This update covers 9 films with (111) faces, with the surface energy and mean nearest-neighbour distance of each calculated with PET-MAD-S 1.6 in UPET.

<table>
<tr><th>crystal</th><th>crystal structure</th><th>film</th><th>surface energy (J/m²)</th><th>mean nearest-neighbour distance (Å)</th></tr>
<tr><td>Cs2TeCl6(111)</td><td>Fm-3m</td><td>12.5 Å</td><td>0.1</td><td>2.8017</td></tr>
<tr><td>In(111)</td><td>bcc</td><td>8.6 Å</td><td>0.4</td><td>3.1163</td></tr>
<tr><td>Ga2Au(111)</td><td>antifluorite</td><td>10.5 Å</td><td>0.8</td><td>2.6130</td></tr>
<tr><td>Ag(111)</td><td>fcc</td><td>19.2 Å</td><td>0.9</td><td>2.9045</td></tr>
<tr><td>LuGa3(111)</td><td>Cu3Au type</td><td>7.2 Å</td><td>1.1</td><td>2.8539</td></tr>
<tr><td>Cu3Au(111)</td><td>Cu3Au type</td><td>4.3 Å</td><td>1.3</td><td>2.5598</td></tr>
<tr><td>Sc(111)</td><td>fcc</td><td>8.1 Å</td><td>1.4</td><td>3.2397</td></tr>
<tr><td>ScIr3(111)</td><td>Cu3Au type</td><td>4.5 Å</td><td>2.2</td><td>2.6426</td></tr>
<tr><td>HfIr3(111)</td><td>Cu3Au type</td><td>4.5 Å</td><td>2.7</td><td>2.6671</td></tr>
</table>

We see no clear relation between the mean nearest-neighbour distance and the surface energy in this table. Of the crystals in the table, HfIr3(111) has the highest surface energy, at 2.7 J/m², and Cs2TeCl6(111) the lowest, at 0.1 J/m².